### Results: change in volume per atom, gap between filled and empty levels and distance to the site's neighbours for antimony-doped crystals that contain nitrogen

This table holds the change in volume per atom, gap between filled and empty levels and distance to the site's neighbours of 6 antimony-doped crystals that contain nitrogen, calculated with r2SCAN+rVV10 in the unnamed code.

```
crystal,crystal structure,defect,change in volume (%),gap between filled and empty levels (eV),mean distance to neighbours (Å)
Ag3SeNO3,R3c,"Sb-doped, cell of 32 atoms",0.577,0.00,1.9168
Mg2PN3,Cmc2_1,"Sb-doped, cell of 72 atoms",2.155,3.67,1.9410
ZnSiN2,Pna2_1,"Sb-doped, cell of 32 atoms",3.997,0.26,2.0506
ZnGeN2,P3m1,"Sb-doped, cell of 36 atoms",2.610,0.00,2.1292
AlN,zinc blende,"Sb-doped, cell of 54 atoms",2.591,0.05,2.1889
GaN,wurtzite,"Sb-doped, cell of 36 atoms",2.945,1.27,2.2485
```

There is no clear tendency linking change in volume per atom and gap between filled and empty levels among these entries.